Below are the minimum direct gap and electron affinity of 10 films with (001) faces that contain oxygen, obtained from HSE06@PBE calculations in GPAW 26.7.0. Structural relaxation preceded these calculations and used PBE.

```
crystal	crystal structure	film	minimum direct gap (eV)	electron affinity (eV)
SiGeO4(001)	P2_1/c	7.1 Å	4.865	3.7
HfO2(001)	–	8 Å, Hf at the surface	4.837	1.7
ZrO2(001)	I4_1/amd	13.5 Å	5.189	2.1
GeO2(001)	P4_32_12	5.5 Å	3.736	5.8
Ga2Ge2O7(001)	C2/c	9.3 Å	4.503	4.2
ZrHfO4(001)	P2_1/c	8.1 Å	5.064	2.5
SiO2(001)	rutile	4.0 Å	4.054	4.6
ZrSO(001)	P2_13	5.7 Å	3.721	2.7
CsClO4(001)	F-43m	16.2 Å	7.094	1.3
ZnO(001)	rock salt	13.0 Å	3.402	4.3
```

Among these crystals, the electron affinity is largest for GeO2(001) (5.8 eV) and smallest for CsClO4(001) (1.3 eV). The electron affinity broadly decreases as the minimum direct gap increases across the table. One departure from this trend concerns GeO2(001) and ZnO(001). Although the minimum direct gap of GeO2(001) is larger (3.736 eV versus 3.402 eV), its electron affinity is larger (5.8 eV versus 4.3 eV). A mean electron affinity of 4.6 eV is found for the 3 crystals that contain germanium, compared with 2.7 eV for all others. Although the minimum direct gap is almost equal for the two crystals (4.865 eV for SiGeO4(001), 4.837 eV for HfO2(001)), they differ clearly in electron affinity (3.7 eV against 1.7 eV).